**Calculated values of maximum shift of a host atom and density of states near the Fermi level for germanium interstitials**

Using tblite 0.8.0 with GFN1-xTB, I obtained the maximum shift of a host atom and density of states near the Fermi level of 7 germanium interstitials, listed in the table below.

```
crystal	crystal structure	defect	max. shift of a host atom (Å)	DOS within 0.4 eV of the Fermi level (states/eV per atom)
SiGe6Sn	P3m1	Ge interstitial, cell of 33 atoms	2.031	0.18
SiGe4C5	Cm	Ge interstitial, cell of 31 atoms	1.980	0.04
Ge3C	P3m1	Ge interstitial, cell of 33 atoms	1.480	0.17
Si4Ge3SnC2	Cm	Ge interstitial, cell of 31 atoms	0.943	0.10
Si5Ge5SnC	Pm	Ge interstitial, cell of 25 atoms	0.834	0.19
Ge	Pm-3m	Ge interstitial, cell of 33 atoms	0.334	0.43
SiGe7	Cm	Ge interstitial, cell of 33 atoms	0.190	0.21
```

Looking at the maximum shifts of a host atom and densities of states near the Fermi level together, a larger maximum shift of a host atom is mostly accompanied by a lower density of states near the Fermi level. This does not hold for the Ge interstitial in SiGe6Sn and the Ge interstitial in Si4Ge3SnC2. Although the maximum shift of a host atom of the Ge interstitial in SiGe6Sn is larger (2.031 Å compared with 0.943 Å), its density of states near the Fermi level of 0.18 states/eV per atom is higher than the 0.10 states/eV per atom of the Ge interstitial in Si4Ge3SnC2. Of the crystals in the table, the Ge interstitial in SiGe6Sn has the largest maximum shift of a host atom (2.031 Å) and the Ge interstitial in SiGe7 the smallest (0.190 Å).